Poisson's ratio and elastic constant C33 of crystals that contain gallium, calculated

This memo covers 15 crystals that contain gallium. For each, Poisson's ratio and elastic constant C33 were calculated with PBEsol, using VASP.

| crystal | Poisson's ratio | C33 (GPa) |
|---|---|---|
| Ga2CdTe4 (I-4) | 0.2602 | 47 |
| Ga4InSb5 (I-4) | 0.2603 | 76 |
| GaAlSb2 (R-3m) | 0.3730 | 76 |
| Sc2AlGaSe6 (R3) | 0.2596 | 82 |
| GaCuSe2 (I-42d) | 0.3101 | 96 |
| Ga2In3Sb2As3 (R3m) | 0.2906 | 103 |
| Ga3AsP2 (I-4m2) | 0.2422 | 126 |
| Ga3As2N (I-4m2) | 0.2738 | 127 |
| Ga5As2P3 (R3m) | 0.2417 | 162 |
| Al2GaP3 (P3m1) | 0.2654 | 170 |
| GaAlN2 (P-4m2) | 0.2590 | 275 |
| SrGa2Pt3 (P6/mmm) | 0.2932 | 279 |
| Al3GaIn2N6 (P3m1) | 0.2887 | 336 |
| GaRu (CsCl type) | 0.3036 | 399 |
| GaBN2 (R3m) | 0.2687 | 661 |

There is no clear trend between the Poisson's ratio and the elastic constant C33 here. GaBN2 has the highest elastic constant C33 in the table, at 661 GPa. Ga2CdTe4 has the lowest, at 47 GPa.